# Data set: band gap on the k-point mesh and net spin moment per atom of crystals of space group P-3

For 8 crystals of space group P-3, we report the band gap on the k-point mesh and net spin moment per atom as obtained from calculations with r2SCAN, run in VASP. The geometries come from an earlier relaxation with PBE+U and were kept as they were for the present calculations. Gaps under 0.1 eV are given as zero. The mean atomic mass in the table is not a result of the calculations but follows directly from the chemical formula. Not every crystal here is known to be makeable, since calculations of this kind do not settle that question, and some exist only on paper.

```
crystal       gap on the k-point mesh (eV)  mean atomic mass (u)  net moment per atom (μB)
Li2Cr6AgO12                           0.00                 29.80                      0.71
Li14Mn2O9                             2.63                 14.04                      0.40
Li2V6TlO12                            0.00                 34.09                      0.43
NaLi3Mn2F12                           3.26                 21.20                      0.33
Na2CrF6                               0.57                 23.55                      0.22
Na12Li2Mn2O9                          0.91                 21.75                      0.40
NaV6Au2O12                            0.00                 43.55                      0.43
Li4Cr5O12                             0.00                 22.84                      0.48
```

The net spin moment per atom is largest for Li2Cr6AgO12, with 0.71 μB, and smallest for Na2CrF6, with 0.22 μB. Looking at the band gap on the k-point mesh and the net spin moment per atom side by side, one tends to fall as the other rises: a larger band gap on the k-point mesh mostly comes with a smaller net spin moment per atom. Set against Na2CrF6, Li14Mn2O9 breaks the pattern: with 2.63 eV its band gap on the k-point mesh is larger than the 0.57 eV of Na2CrF6, but with 0.40 μB its net spin moment per atom is larger than the 0.22 μB of Na2CrF6. Splitting the table into the 4 crystals that contain sodium and all others gives mean net spin moments per atom of 0.35 μB and 0.51 μB, respectively.